For 11 crystals that contain titanium we have calculated the formation energy and mean nearest-neighbour distance with PET-MAD-S 1.6, and the runs were done in UPET. The results are tabulated below. No calculation was needed for the mean atomic mass, which is fixed by the formula.

| crystal | structure | mean atomic mass (u) | formation energy (eV/atom) | mean nearest-neighbour distance (Å) |
|---|---|---|---|---|
| ZrTiIr4 | F-43m | 151 | -0.616 | 2.73 |
| TiV | R-3m | 49 | 0.197 | 2.79 |
| Ti3Mo3Si4 | Amm2 | 54 | -0.649 | 2.47 |
| Zr2HfTiNb2N6 | Amm2 | 57 | -1.678 | 2.19 |
| TiWMo2Ge8 | Pm | 84 | -0.132 | 2.60 |
| TiCu4Ir | F-43m | 82 | -0.214 | 2.50 |
| Ti2Ta3C5 | C2/m | 70 | -0.912 | 2.19 |
| TiAlRu | Amm2 | 59 | -0.485 | 2.60 |
| HfTiSi4 | C2/m | 56 | -0.536 | 2.51 |
| Ti2Ge | R-3m | 56 | -0.189 | 2.51 |
| Ti3CN2 | Immm | 31 | -1.716 | 2.13 |

Of the crystals listed, TiV has the highest formation energy, at 0.197 eV/atom, whilst Ti3CN2 has the lowest, at -1.716 eV/atom. On the whole, crystals with a larger mean nearest-neighbour distance also have a higher formation energy. The tendency is not without exceptions. Compare ZrTiIr4 and Ti2Ge. Although ZrTiIr4 has the larger mean nearest-neighbour distance (2.73 Å, with 2.51 Å for Ti2Ge), its formation energy is lower, at -0.616 eV/atom against -0.189 eV/atom.